Crystals of space group P4/mmm: shear modulus, elastic constant C33 and elastic constant C13

For 15 crystals of space group P4/mmm I calculated the shear modulus, elastic constant C33 and elastic constant C13 with SevenNet-0, using SevenNet, and collected the results in the table below.

| crystal | shear modulus (GPa) | C33 (GPa) | C13 (GPa) |
|---|---|---|---|
| ZrTiN2 | 115 | 550 | 125 |
| Co6WMo | 83 | 354 | 241 |
| Sc3AlN4 | 123 | 353 | 136 |
| Mg2HfTiO6 | 72 | 343 | 104 |
| Sc2GaInN4 | 107 | 340 | 139 |
| Al2RhRu | 58 | 258 | 154 |
| NbAlPb2O6 | 86 | 247 | 114 |
| TaAlCo2 | 37 | 241 | 171 |
| LiInO | 29 | 234 | 2 |
| Sr2TiCrO6 | 65 | 219 | 113 |
| CsLaPb2O6 | 55 | 204 | 59 |
| TiSnSO2 | 63 | 129 | 42 |
| Ag6AuPd | 18 | 116 | 94 |
| SnPb3S4 | 22 | 111 | 19 |
| SnPb3Se4 | 18 | 99 | 13 |

On the whole, elastic constant C33 and elastic constant C13 rise together here. Where the elastic constant C33 is higher, the elastic constant C13 is usually higher as well. ZrTiN2 and TaAlCo2 go against the trend. The elastic constant C33 is higher for ZrTiN2 (550 GPa versus 241 GPa), but the elastic constant C13 of ZrTiN2 (125 GPa) is lower than that of TaAlCo2 (171 GPa). Likewise, LiInO does not follow the pattern when compared with Ag6AuPd. Its elastic constant C33 is higher, at 234 GPa against 116 GPa, while its elastic constant C13, at 2 GPa, is lower than that of Ag6AuPd, which is 94 GPa. The 3 crystals that contain tin have a mean elastic constant C13 of 25 GPa, and the rest have a mean of 121 GPa.